Films that contain gold: work function and surface energy

For 14 films that contain gold we calculated the work function and surface energy with PBEsol in Quantum ESPRESSO, and the results are gathered in the table below.

| crystal | crystal structure | film | work function (eV) | surface energy (J/m²) |
|---|---|---|---|---|
| In2AuSb2(001) | P2/c | 8.6 Å | 4.304 | 0.5 |
| K2Au3(100) | Immm | 7.3 Å | 3.231 | 0.5 |
| In8CuAu(010) | C222 | 6.0 Å | 4.033 | 0.5 |
| AuSn4(001) | Ccce | 9.7 Å | 4.404 | 0.6 |
| LiAuSn2(10-10) | P-3m1 | 11.3 Å | 3.993 | 0.7 |
| In2Au(110) | antifluorite | 11.5 Å | 4.382 | 0.7 |
| Cu2AuSn(110) | Cmcm | 10.0 Å | 4.494 | 0.8 |
| AuW(110) | CsCl type | 9.0 Å | 5.153 | 0.9 |
| ZnAu3(111) | Cu3Au type | 4.6 Å | 4.961 | 0.9 |
| AlCu2Au(110) | Pmmm | 8.8 Å | 4.878 | 1.1 |
| AgAu2(010) | Immm | 6.1 Å | 4.986 | 1.2 |
| AuPt3(001) | C2/c | 4.6 Å | 5.787 | 1.6 |
| AuPd(11-20) | R-3m | 5.6 Å | 5.250 | 1.7 |
| AuPt(110) | P4/mmm | 5.9 Å | 5.678 | 1.7 |

AuPt3(001) shows the largest work function in this set, 5.787 eV, and K2Au3(100) the smallest, 3.231 eV. The work function and the surface energy broadly move together here, with a larger work function typically paired with a higher surface energy. One exception to this is In2AuSb2(001), which has a larger work function than LiAuSn2(10-10) (4.304 eV against 3.993 eV), yet its surface energy of 0.5 J/m² is lower than the 0.7 J/m² of LiAuSn2(10-10). AuW(110) and AuPd(11-20) have nearly the same work function, 5.153 eV and 5.250 eV, yet their surface energy differs clearly, at 0.9 J/m² and 1.7 J/m².